Calculated Debye temperature and entropy at 298 K of crystals with the cubic Laves structure

Here we look at 16 crystals with the cubic Laves structure. Their Debye temperature and entropy at 298 K, given in the table, come from calculations with PET-OMAD-S carried out in UPET.

| crystal | elastic Debye temperature (K) | entropy at 298 K (J/(K·mol of atoms)) |
|---|---|---|
| NaAg2 | 232 | 42 |
| ZrMo2 | 272 | 32 |
| LaIr2 | 238 | 45 |
| LaNi2 | 237 | 39 |
| SrPd2 | 252 | 41 |
| LaPt2 | 240 | 46 |
| CaPd2 | 290 | 38 |
| LiPt2 | 322 | 36 |
| RbBi2 | 128 | 59 |
| HfW2 | 280 | 36 |
| NaZn2 | 275 | 39 |
| ZrW2 | 290 | 34 |
| ScAl2 | 557 | 26 |
| NaAu2 | 197 | 45 |
| LuNi2 | 308 | 36 |
| Cu2Au | 252 | 39 |

The Debye temperature is highest for ScAl2, at 557 K, and lowest for RbBi2, at 128 K. The entropy at 298 K and the Debye temperature tend to move in opposite directions: where the entropy at 298 K is higher, the Debye temperature is usually lower. CaPd2 and ZrMo2 go against this tendency. CaPd2 has the higher entropy at 298 K (38 J/(K·mol of atoms) against 32 J/(K·mol of atoms)), yet its Debye temperature is higher: 290 K against 272 K.